### The band gaps of crystals that contain cadmium

In the table below are the band gaps of 13 crystals that contain cadmium. These values were not taken from elsewhere but calculated by us with vdW-DF-C09 in SIESTA. Before these calculations, the crystal structures had been relaxed with r2SCAN. No calculation stands behind the mean atomic mass, which we obtained from the formula of each crystal.

| crystal | structure | mean atomic mass (u) | band gap (eV) |
|---|---|---|---|
| InCd3 | Cu3Au type | 113 | 0.000 |
| In2Cd5Ag | I4/mmm | 112 | 0.000 |
| In2Cd3Ag3 | Fmmm | 111 | 0.000 |
| Cd7Pd3 | Im-3m | 111 | 0.000 |
| In2CdAg5 | I4/mmm | 110 | 0.000 |
| Cd3Se2S | Cm | 88 | 0.691 |
| Lu2CdS4 | spinel | 84 | 0.902 |
| In4CdP4Se | R3m | 77 | 0.450 |
| MgCd3S4 | Pm | 61 | 1.598 |
| MgCdO2 | Pmmn | 42 | 1.065 |
| MgZnCdO3 | Cmc2_1 | 42 | 0.967 |
| Mg3Zn2CdO6 | Pm | 34 | 1.235 |
| K6ZnCdH10 | I-42m | 23 | 3.575 |

On the whole, crystals with a larger band gap tend to have a lower mean atomic mass, although the trend is not without exceptions. This tendency does not hold everywhere. MgCd3S4 has a larger band gap than MgCdO2 (1.598 eV against 1.065 eV), yet its mean atomic mass of 61 u is higher than the 42 u of MgCdO2. For the rest of the table the mean band gap is 0.471 eV, whereas for the 3 crystals that contain zinc it is 1.926 eV.